Results: maximum atomic spin moment and work function for films with (0001) faces

The table below lists the maximum atomic spin moment and work function of 8 films with (0001) faces, which I calculated with r2SCAN in VASP 6.6.1. I did not relax the structures with the method used for these numbers. They were relaxed with PBEsol first.

```
crystal,crystal structure,film,max. spin moment of an atom (μB),work function (eV)
Li2Mn(0001),–,"15 Å, Mn at the surface",4.2,3.636
GaFe3(0001),P6_3/mmc,8.2 Å,2.8,4.817
TiCoO3(0001),R-3,13.8 Å,2.7,4.584
CoNi2(0001),P-3m1,18.0 Å,1.9,4.748
Co(0001),P6_3/mmc,9.9 Å,1.9,5.049
VAlO3(0001),R-3,13.6 Å,1.8,3.520
VSi2(0001),P6_422,8.4 Å,1.4,4.135
TaCo3(0001),R-3m,4.1 Å,1.2,4.904
```

In this set, knowing the maximum atomic spin moment of a crystal tells me little about its work function. Li2Mn(0001) has the largest maximum atomic spin moment in the table, 4.2 μB, and TaCo3(0001) has the smallest maximum atomic spin moment, 1.2 μB.